Crystals of space group P-62m: elastic constant C44, volume per atom and density

Below are the elastic constant C44, volume per atom and density of 11 crystals of space group P-62m, all computed with PET-OMat-S using UPET.

| crystal | C44 (GPa) | volume per atom (Å³) | density (g/cm³) |
|---|---|---|---|
| GaAu6Si2 | 0.6 | 17.3 | 14.0 |
| Li6CoAs2 | 5.2 | 14.8 | 3.1 |
| Li6CoSb2 | 6.4 | 17.9 | 3.5 |
| Li6CoBi2 | 7.3 | 19.5 | 4.9 |
| LaNiAg | 30.6 | 21.1 | 8.0 |
| YMgPt | 37.3 | 21.4 | 8.0 |
| Fe6SiGe2 | 59.1 | 12.3 | 7.6 |
| Hf6Ga2Mo | 66.4 | 20.3 | 11.9 |
| Hf6Ga2W | 69.1 | 20.4 | 12.6 |
| Sc3Al3Ga2Ru | 79.7 | 17.8 | 4.7 |
| NbCoSi | 132.3 | 13.6 | 7.3 |

No clear trend connects elastic constant C44 with density in this table.